# Computed band gap, surface energy, mean nearest-neighbour distance and ionisation energy for films with (111) faces

Here are band gap, surface energy, mean nearest-neighbour distance and ionisation energy of 10 films with (111) faces. Every number comes from a PBEsol calculation in VASP 6.6.1.

```
crystal     crystal structure    film  band gap (eV)  surface energy (J/m²)  mean nearest-neighbour distance (Å)  ionisation energy (eV)
Mg2Sn(111)       antifluorite  15.6 Å           0.19                  0.513                               2.8775                   3.374
Cu2O(111)               Pn-3m   7.3 Å           0.61                  0.927                               1.8307                   4.875
PbF2(111)            fluorite   3.4 Å           3.53                  0.339                               2.5365                   6.729
Na2Te(111)       antifluorite   8.4 Å           2.18                  0.203                               3.0986                   4.174
CeO2(111)            fluorite   6.2 Å           1.89                  0.797                               2.2947                   6.260
Mg2Pb(111)       antifluorite   8.0 Å           0.21                  0.456                               2.9021                   3.534
SrF2(111)            fluorite  10.0 Å           6.45                  0.381                               2.4825                   7.733
Li2Se(111)       antifluorite  17.2 Å           3.02                  0.335                               2.5562                   4.531
Li2Te(111)       antifluorite  11.2 Å           2.72                  0.271                               2.7512                   4.534
CaF2(111)            fluorite   6.2 Å           6.70                  0.416                               2.3311                   8.059
```

Ionisation energy ranges from 3.374 eV for Mg2Sn(111) to 8.059 eV for CaF2(111). Band gap tends to follow ionisation energy: the entries with a higher ionisation energy mostly show a larger band gap.

CeO2(111) goes against this: its ionisation energy is higher than that of Li2Se(111) (6.260 eV against 4.531 eV), yet its band gap is smaller (1.89 eV against 3.02 eV). Another case of this kind concerns Cu2O(111) and Na2Te(111). Of the two, Cu2O(111) has the higher ionisation energy, 4.875 eV as opposed to 4.174 eV, whereas its band gap is smaller: 0.61 eV against 2.18 eV for Na2Te(111).